Each row is one of 8 crystals that contain selenium. The columns give the formation energy, maximum zone-centre phonon frequency without LO shift and volume per atom. These were calculated in CP2K with rev-vdW-DF2.

| crystal | formation energy (eV/atom) | max. phonon at Γ, no LO shift (cm⁻¹) | volume per atom (Å³) |
|---|---|---|---|
| Hg5Te4Se (I4/mmm) | −0.116 | 132 | 28.28 |
| GeSb2Te2Se2 (R3m) | −0.177 | 181 | 29.21 |
| IrSe2 (CdI2 type) | −0.222 | 212 | 20.24 |
| GeSeS (C2/m) | −0.232 | 330 | 21.85 |
| GeSnSe2S2 (P2/m) | −0.284 | 307 | 23.65 |
| GeSnSe2 (R3m) | −0.371 | 170 | 25.96 |
| ZnCdSe2 (P3m1) | −0.604 | 196 | 26.52 |
| HfSeS (C2/m) | −1.609 | 305 | 23.62 |

The maximum zone-centre phonon frequency without LO shift and the volume per atom tend to move in opposite directions. A higher maximum zone-centre phonon frequency without LO shift mostly goes with a smaller volume per atom. The tendency does not hold for GeSnSe2S2 and IrSe2. The maximum zone-centre phonon frequency without LO shift of GeSnSe2S2 is higher (307 cm⁻¹, against 212 cm⁻¹ for IrSe2). Its volume per atom is larger (23.65 Å³, against 20.24 Å³). The 3 crystals that contain sulfur have a mean maximum zone-centre phonon frequency without LO shift of 314 cm⁻¹. The others have a mean of 178 cm⁻¹.